The table lists the density of states near the Fermi level and work function of 14 films with (101) faces. All values were calculated with PBEsol in the unnamed code.

```
crystal	crystal structure	film	DOS within 0.2 eV of the Fermi level (states/eV per atom)	work function (eV)
PdPt(101)	P4/mmm	6.7 Å	2.111	5.60
CoIrMo2(101)	–	8 Å, Ir at the surface	1.030	5.32
NbRh(101)	P4/mmm	9.1 Å	0.981	4.67
NiRuSi3Ge(101)	–	13 Å, Ge at the surface	0.298	4.53
Cu2Ag3(101)	P4/nmm	8.4 Å	0.322	4.41
TiSb2(101)	I4/mcm	6.5 Å	0.632	4.38
Nb2Ni(101)	I4/mcm	11.4 Å	1.151	4.22
V8Pt(101)	I4/mmm	11.4 Å	1.112	3.83
V8Au(101)	I4/mmm	11.6 Å	1.240	3.82
V5S4(101)	I4/m	8.8 Å	0.739	3.80
Ti5Ru4W(101)	P4/mmm	9.0 Å	0.657	3.79
Ba2LuCu3O6(101)	P4/mmm	10.9 Å	0.367	3.49
Y2BiO2(101)	I4/mmm	3.7 Å	0.343	3.47
Th2Al(101)	I4/mcm	6.7 Å	1.421	3.31
```

Of all entries, PdPt(101) has the highest density of states near the Fermi level (2.111 states/eV per atom). NiRuSi3Ge(101) has the lowest (0.298 states/eV per atom). We find no clear link between the density of states near the Fermi level and the work function here.